Listed in the table are the volume per atom, band gap and formation energy of 11 crystals of space group Cm that contain oxygen, computed with LDA using the CP2K code.

| crystal | volume per atom (Å³) | band gap (eV) | formation energy (eV/atom) |
|---|---|---|---|
| Sc2TiSiO7 | 11.8 | 4.159 | -3.5557 |
| Ga2SiGeO7 | 10.5 | 3.287 | -2.2901 |
| ScGaO3 | 10.9 | 2.900 | -2.9400 |
| In2SiGeO7 | 12.1 | 2.537 | -2.2026 |
| Mg3ZnO4 | 11.7 | 2.393 | -2.4559 |
| Sc2GaBiO6 | 11.5 | 1.902 | -2.7089 |
| ScIn3O6 | 12.6 | 1.810 | -2.2583 |
| Mg2Zn3O5 | 11.6 | 1.462 | -2.0697 |
| Mg2Zn2CdO5 | 12.4 | 1.006 | -1.9500 |
| Zn5CdO6 | 12.1 | 0.282 | -1.5225 |
| Zn7GeO8 | 10.2 | 0.260 | -1.4653 |

Sc2TiSiO7 stands out with the largest band gap in the table (4.159 eV), while the smallest band gap belongs to Zn7GeO8 (0.260 eV). The formation energy runs against the band gap here. In most pairs of crystals, the one with the larger band gap has the lower formation energy.

One exception is worth pointing out: Ga2SiGeO7 has a larger band gap than Sc2GaBiO6 (3.287 eV against 1.902 eV), but its formation energy is higher, -2.2901 eV/atom compared with -2.7089 eV/atom. The mean band gap is 3.328 eV for the 3 crystals that contain silicon and 1.502 eV for all other crystals in the table.